Listed below are 10 crystals of space group Fdd2 with their formation energy and density. All values were computed with r2SCAN using GPAW 26.7.0.

```
crystal,formation energy (eV/atom),density (g/cm³)
WSiGe,0.0786,11.049
TaSiGe,-0.2655,10.076
HfSiGe,-0.4442,9.178
TaNb2P3,-1.0887,8.000
MoSiGe,-0.1668,7.650
VSiGe,-0.2285,6.180
TiSiGe,-0.4395,5.519
Ba3P4,-1.1558,4.146
Sr3P4,-1.1494,3.504
Ca3P4,-1.1289,2.578
```

Where the formation energy is higher, the density is mostly higher too. An exception is VSiGe. With a higher formation energy than HfSiGe (−0.2285 eV/atom and −0.4442 eV/atom), it has the lower density (6.180 g/cm³ and 9.178 g/cm³). Averaged over the 6 crystals that contain germanium, the density is 8.275 g/cm³. The remaining crystals average 4.557 g/cm³. HfSiGe and TiSiGe are close in formation energy, at −0.4442 eV/atom and −0.4395 eV/atom, yet well apart in density, at 9.178 g/cm³ and 5.519 g/cm³. The density ranges from 2.578 g/cm³ for Ca3P4 to 11.049 g/cm³ for WSiGe.